Each of the 13 point defects in crystals that contain selenium in the table was calculated with rev-vdW-DF2 in VASP 6.6.1, and the columns give the maximum shift of a host atom, outward shift of the neighbours and density of states near the Fermi level that came out.

```
crystal,crystal structure,defect,max. shift of a host atom (Å),mean outward shift of neighbours (Å),DOS within 0.4 eV of the Fermi level (states/eV per atom)
NbMoSe2S2,P-6m2,"Mo vacancy, cell of 23 atoms",0.026,-0.023,0.711
PtSnSe4,P-3m1,"Se-on-Sn antisite, cell of 24 atoms",0.027,-0.025,0.196
Zr2HfTaSe8,P2/m,"Zr vacancy (site 1 of 2), cell of 23 atoms",0.054,-0.026,0.559
PtSeS,P3m1,"S-on-Se antisite (site 2 of 4), cell of 36 atoms",0.055,-0.045,0.235
NbWSe4,P-6m2,"Nb vacancy, cell of 23 atoms",0.070,0.019,0.304
TiMo3Se4S4,Pmm2,"Mo-on-Se antisite (next to 2 Mo and 1 Ti), cell of 24 atoms",0.116,0.025,0.309
HfTeSe,P3m1,"Hf vacancy, cell of 26 atoms",0.122,0.035,0.341
TaWSe4,P-6m2,"W-on-Se antisite (next to 3 W), cell of 24 atoms",0.198,-0.182,0.518
TaMoTeSe3,P3m1,"Mo-on-Se antisite (site 1 of 3), cell of 24 atoms",0.206,-0.204,0.304
TaMoTe2Se2,P-6m2,"Mo-on-Te antisite, cell of 24 atoms",0.207,-0.191,0.336
Pt2SnSe6,P-3m1,"Sn vacancy, cell of 35 atoms",0.285,-0.086,0.396
Nb2W2Te3Se5,P3m1,"Te-on-Nb antisite (next to 3 Se and 3 Te), cell of 36 atoms",0.364,0.281,0.362
TaWSe2S2,P3m1,"Ta vacancy, cell of 23 atoms",0.491,0.047,0.207
```

We looked for a trend between the maximum shift of a host atom and the density of states near the Fermi level here and found none worth stating. The largest maximum shift of a host atom belongs to the Ta vacancy in TaWSe2S2 (0.491 Å), the smallest maximum shift of a host atom to the Mo vacancy in NbMoSe2S2 (0.026 Å).